Calculated minimum direct gaps of crystals that contain rubidium

The table lists the minimum direct gaps of 9 crystals that contain rubidium, calculated with MS2 in GPAW 26.7.0. The crystal structures used here had been relaxed beforehand with r2SCAN. Unlike the other columns, the mean atomic mass is determined by the composition alone and does not come from the calculations.

| crystal | structure | mean atomic mass (u) | minimum direct gap (eV) |
|---|---|---|---|
| RbClO3 | R3m | 34 | 5.757 |
| Rb2CO3 | P6_3/mcm | 38 | 4.393 |
| CsRb2ScF6 | I4/m | 46 | 6.821 |
| RbNbN2 | R-3m | 52 | 1.508 |
| Rb2SnCl6 | Fm-3m | 56 | 3.104 |
| Rb2PtC2 | P-3m1 | 78 | 1.136 |
| Rb4TeS | R-3m | 84 | 2.295 |
| Rb4HgP2 | R-3m | 86 | 1.241 |
| RbGeI3 | R3m | 108 | 0.900 |

At the upper end of the range of minimum direct gap lies CsRb2ScF6 with 6.821 eV. At the lower end lies RbGeI3 with 0.900 eV. A tendency is seen for the mean atomic mass to be lower where the minimum direct gap is larger. Against this tendency, the mean atomic mass of CsRb2ScF6 (46 u) is higher than that of RbClO3 (34 u), even though the minimum direct gap of CsRb2ScF6 (6.821 eV) is larger than that of RbClO3 (5.757 eV).